Calculated gap between filled and empty levels and maximum atomic spin moment for 6 point defects in crystals that contain potassium. Method LAK, program VASP. Geometry from a prior relaxation with PBEsol.

```json
[
  {"crystal": "CsKCl2", "crystal structure": "Cmcm", "defect": "Cl vacancy (7-fold site), cell of 31 atoms", "gap between filled and empty levels (eV)": 0.33, "max. spin moment of an atom (μB)": 0.024},
  {"crystal": "K2PdCl4", "crystal structure": "P4/mmm", "defect": "Sr-doped, +0.75% biaxial strain in the (001) plane, cell of 28 atoms", "gap between filled and empty levels (eV)": 0.00, "max. spin moment of an atom (μB)": 0.182},
  {"crystal": "KMgF3", "crystal structure": "cubic perovskite", "defect": "Mg vacancy, cell of 39 atoms", "gap between filled and empty levels (eV)": 0.00, "max. spin moment of an atom (μB)": 0.214},
  {"crystal": "K2WO4", "crystal structure": "C2/m", "defect": "V-doped, cell of 28 atoms", "gap between filled and empty levels (eV)": 0.29, "max. spin moment of an atom (μB)": 0.359},
  {"crystal": "K4SnTe4", "crystal structure": "P-43m", "defect": "25% As", "gap between filled and empty levels (eV)": 0.00, "max. spin moment of an atom (μB)": 0.377},
  {"crystal": "K2V2MnO7", "crystal structure": "P-42_1m", "defect": "Zr-doped, cell of 24 atoms", "gap between filled and empty levels (eV)": 0.35, "max. spin moment of an atom (μB)": 4.261}
]
```

In this set, maximum atomic spin moment does not follow gap between filled and empty levels in any clear way.